# Calculated mean nearest-neighbour distance, work function, density of states near the Fermi level and surface energy of films that contain platinum

Using PBEsol in GPAW 26.7.0, we obtained the mean nearest-neighbour distance, work function, density of states near the Fermi level and surface energy of 12 films that contain platinum. The table shows them.

```
crystal	crystal structure	film	mean nearest-neighbour distance (Å)	work function (eV)	DOS within 0.2 eV of the Fermi level (states/eV per atom)	surface energy (J/m²)
PtGe(001)	Pnma	12.1 Å	2.485	4.643	0.338	1.383
Al2Pt(110)	antifluorite	12.5 Å	2.523	4.603	0.424	1.508
Al2CoPt(010)	Pmc2_1	15.5 Å	2.425	4.876	0.718	2.172
Al4CuPt(11-20)	R-3m	4.1 Å	2.459	4.575	0.619	1.477
Ba2AuPtAs2(11-20)	P-6m2	6.6 Å	2.731	3.431	0.731	0.818
YPt(100)	Pnma	10.4 Å	2.830	2.569	0.660	1.475
TiPtSi2(100)	Pmn2_1	7.1 Å	2.458	4.455	0.698	1.910
PtMo(001)	Pmma	4.9 Å	2.692	5.189	0.914	2.408
ZrPtSi2(010)	Pmn2_1	11.5 Å	2.510	3.669	0.474	2.050
CuPt(10-10)	R-3m	5.4 Å	2.558	5.186	0.809	2.139
BaPtSi3(100)	I4mm	6.6 Å	2.609	3.708	0.503	0.996
NiPtW(100)	Imm2	5.4 Å	2.495	5.000	0.696	2.772
```

For work function, PtMo(001) stands at the top with 5.189 eV. YPt(100) stands at the bottom with 2.569 eV. Crystals with a higher surface energy tend to have a larger work function. An exception is ZrPtSi2(010). Its surface energy of 2.050 J/m² is higher than the 1.383 J/m² of PtGe(001). Its work function of 3.669 eV is smaller than the 4.643 eV of PtGe(001). Al4CuPt(11-20) and YPt(100) have nearly the same surface energy, 1.477 J/m² and 1.475 J/m². Their work functions differ clearly: 4.575 eV and 2.569 eV.